Density of states near the Fermi level and formation energy for a set of crystals of four elements

We calculated the density of states near the Fermi level and formation energy of 17 crystals of four elements. The method was PBE, and the program was GPAW. The calculations do not give the mean atomic mass. We obtain it from the formula.

```json
[
  {"crystal": "ZnHgBiCl (P3m1)", "DOS within 0.2 eV of the Fermi level (states/eV per atom)": 0.24, "formation energy (eV/atom)": -0.220, "mean atomic mass (u)": 128},
  {"crystal": "Co2PdPtGe4 (Pm)", "DOS within 0.2 eV of the Fermi level (states/eV per atom)": 0.33, "formation energy (eV/atom)": -0.310, "mean atomic mass (u)": 89},
  {"crystal": "Al2AgPdSn2 (P-6m2)", "DOS within 0.2 eV of the Fermi level (states/eV per atom)": 0.34, "formation energy (eV/atom)": -0.072, "mean atomic mass (u)": 84},
  {"crystal": "Ni3PtSiGe3 (Pm)", "DOS within 0.2 eV of the Fermi level (states/eV per atom)": 0.34, "formation energy (eV/atom)": -0.389, "mean atomic mass (u)": 77},
  {"crystal": "NiCuAgBi (F-43m)", "DOS within 0.2 eV of the Fermi level (states/eV per atom)": 0.36, "formation energy (eV/atom)": 0.273, "mean atomic mass (u)": 110},
  {"crystal": "YZnAlPd (F-43m)", "DOS within 0.2 eV of the Fermi level (states/eV per atom)": 0.42, "formation energy (eV/atom)": -0.615, "mean atomic mass (u)": 72},
  {"crystal": "Cu2AuAsS4 (P-42m)", "DOS within 0.2 eV of the Fermi level (states/eV per atom)": 0.47, "formation energy (eV/atom)": -0.079, "mean atomic mass (u)": 66},
  {"crystal": "ZrMoCS (P-6m2)", "DOS within 0.2 eV of the Fermi level (states/eV per atom)": 0.51, "formation energy (eV/atom)": -0.834, "mean atomic mass (u)": 58},
  {"crystal": "Hf2CoPt3Si4 (C222)", "DOS within 0.2 eV of the Fermi level (states/eV per atom)": 0.51, "formation energy (eV/atom)": -0.719, "mean atomic mass (u)": 111},
  {"crystal": "Rb2HfCdSe4 (P-6m2)", "DOS within 0.2 eV of the Fermi level (states/eV per atom)": 0.55, "formation energy (eV/atom)": -0.802, "mean atomic mass (u)": 97},
  {"crystal": "FeCoCl2F2 (Cmmm)", "DOS within 0.2 eV of the Fermi level (states/eV per atom)": 0.59, "formation energy (eV/atom)": -1.197, "mean atomic mass (u)": 37},
  {"crystal": "BaNi2GePb (I4mm)", "DOS within 0.2 eV of the Fermi level (states/eV per atom)": 0.68, "formation energy (eV/atom)": -0.303, "mean atomic mass (u)": 107},
  {"crystal": "TiNbCoRu (P4mm)", "DOS within 0.2 eV of the Fermi level (states/eV per atom)": 0.70, "formation energy (eV/atom)": -0.353, "mean atomic mass (u)": 75},
  {"crystal": "CdNiAu3Se4 (P-43m)", "DOS within 0.2 eV of the Fermi level (states/eV per atom)": 0.71, "formation energy (eV/atom)": 0.019, "mean atomic mass (u)": 120},
  {"crystal": "K2ZrNiO4 (F-43m)", "DOS within 0.2 eV of the Fermi level (states/eV per atom)": 0.72, "formation energy (eV/atom)": -1.710, "mean atomic mass (u)": 37},
  {"crystal": "ZrTaNbO6 (P3m1)", "DOS within 0.2 eV of the Fermi level (states/eV per atom)": 0.79, "formation energy (eV/atom)": -2.656, "mean atomic mass (u)": 51},
  {"crystal": "TiCoAuMo (P4mm)", "DOS within 0.2 eV of the Fermi level (states/eV per atom)": 1.03, "formation energy (eV/atom)": -0.112, "mean atomic mass (u)": 100}
]
```

As a rule, the formation energy is higher where the mean atomic mass is higher. The rule does not always hold. Cu2AuAsS4 and Hf2CoPt3Si4 are a counterexample. With 111 u against 66 u, Hf2CoPt3Si4 has the higher mean atomic mass. But its formation energy is lower: -0.719 eV/atom, against -0.079 eV/atom for Cu2AuAsS4. Compare Rb2HfCdSe4 with TiNbCoRu as well. Their mean atomic masses are 97 u and 75 u, so the mean atomic mass of Rb2HfCdSe4 is higher. Their formation energies are -0.802 eV/atom and -0.353 eV/atom. The formation energy of Rb2HfCdSe4 is thus lower, which again goes against the trend.